### Calculated values of minimum direct gap and volume per atom for crystals that contain bismuth

For 13 crystals that contain bismuth, the minimum direct gap and volume per atom were calculated with LDA using CP2K 2026.2. The results are tabulated below.

```
crystal            minimum direct gap (eV)  volume per atom (Å³)
Bi3Te2Se (P3m1)                      0.211                 31.38
Bi3SbTe3Se3 (Pm)                     0.197                 29.65
Bi2Sb2Te3Se3 (Pm)                    0.176                 29.25
Pb7Bi4Se13 (C2/m)                    0.342                 27.57
RbBiS2 (R-3m)                        1.551                 27.27
BiS2 (C2/m)                          1.089                 22.87
Rb2KBiF6 (Fm-3m)                     4.649                 20.06
Bi2O3 (Fd-3m)                        2.290                 16.98
VBiC2 (P6_3mc)                       0.634                 16.61
BiOF (Fddd)                          2.804                 15.12
NaBiO3 (R-3)                         1.316                 13.95
AlBiO3 (P6_3/mmc)                    1.405                 12.58
YAl2BiO6 (R32)                       2.429                 10.15
```

The largest volume per atom in the table belonged to Bi3Te2Se (31.38 Å³), the smallest to YAl2BiO6 (10.15 Å³). Crystals with a larger volume per atom mostly had a smaller minimum direct gap.

Rb2KBiF6 and AlBiO3 went against this tendency. Rb2KBiF6 had the larger volume per atom (20.06 Å³ against 12.58 Å³), yet its minimum direct gap (4.649 eV) was larger than that of AlBiO3 (1.405 eV). RbBiS2 and VBiC2 did not follow the tendency either. Although RbBiS2 had the larger volume per atom, 27.27 Å³ to 16.61 Å³, its minimum direct gap of 1.551 eV was larger than the 0.634 eV found for VBiC2. Calculations of this kind left open whether all these crystals can be made. Several of them are known only as computed structures.